Calculated here with SevenNet-0 in SevenNet 0.13.0: shear modulus and longitudinal speed of sound of 10 crystals that contain silicon, one row per crystal.

```
crystal    structure  shear modulus (GPa)  longitudinal speed of sound (km/s)
SiGe6Pb         Amm2                11.07                                3.38
Cd2SiGeP4        I-4                21.24                                4.69
TiSiO4        C222_1                22.09                                4.72
WSi2          P6_222                41.21                                5.29
Na8TiSiO8         P1                26.87                                5.81
Co3RuSi8        R-3m                13.00                                5.88
Mo2SiC        Pmn2_1                46.99                                6.02
VCr5Si2        P-4m2                55.58                                6.70
TiVSi4          F222                59.12                                7.54
Si2Sb2O7       Fd-3m                73.58                                7.58
```

The highest longitudinal speed of sound in the table belongs to Si2Sb2O7 (7.58 km/s), the lowest longitudinal speed of sound to SiGe6Pb (3.38 km/s). There is a general tendency for a higher longitudinal speed of sound to come with a higher shear modulus. Not every pair follows the tendency. The longitudinal speed of sound of Co3RuSi8 is higher than that of TiSiO4 (5.88 km/s versus 4.72 km/s), while its shear modulus of 13.00 GPa is lower than the 22.09 GPa of TiSiO4.